The table lists the density of states near the Fermi level and maximum atomic spin moment of 14 crystals that contain nickel, calculated with r2SCAN in the unnamed code. The calculations used structures relaxed at the PBEsol level.

| crystal | DOS within 0.2 eV of the Fermi level (states/eV per atom) | max. spin moment of an atom (μB) |
|---|---|---|
| MnCoNi6 (P4/mmm) | 0.876 | 3.526 |
| FeNiPt2 (P4/mmm) | 0.556 | 3.451 |
| FeNi3Pd3Pt (P-4m2) | 0.777 | 3.297 |
| Fe5Co4Ni (P4/mmm) | 0.641 | 3.053 |
| MnFe2NiB2 (Fmm2) | 0.550 | 2.577 |
| FeNiB (Ima2) | 0.529 | 2.369 |
| CoNi2Pd2 (R3m) | 1.121 | 2.100 |
| Co3Ni4Cu3 (P3m1) | 0.735 | 2.003 |
| CoNi2Cu2 (R3m) | 0.797 | 1.968 |
| AlCo3Ni4 (P2/m) | 0.876 | 1.841 |
| CoNiRu2 (Pmmm) | 1.066 | 1.537 |
| NiPt3 (C2/c) | 0.918 | 1.133 |
| Ni5Pd (C2/m) | 1.212 | 0.849 |
| Ni8CN (P4/mmm) | 1.225 | 0.813 |

The maximum atomic spin moment of MnCoNi6, 3.526 μB, is the maximum of the set. The minimum, 0.813 μB, belongs to Ni8CN. In most cases the maximum atomic spin moment is smaller where the density of states near the Fermi level is higher. For MnCoNi6 and FeNiB the trend does not hold: MnCoNi6 has the higher density of states near the Fermi level (0.876 states/eV per atom, 0.529 states/eV per atom for FeNiB), and its maximum atomic spin moment of 3.526 μB is larger than the 2.369 μB of FeNiB.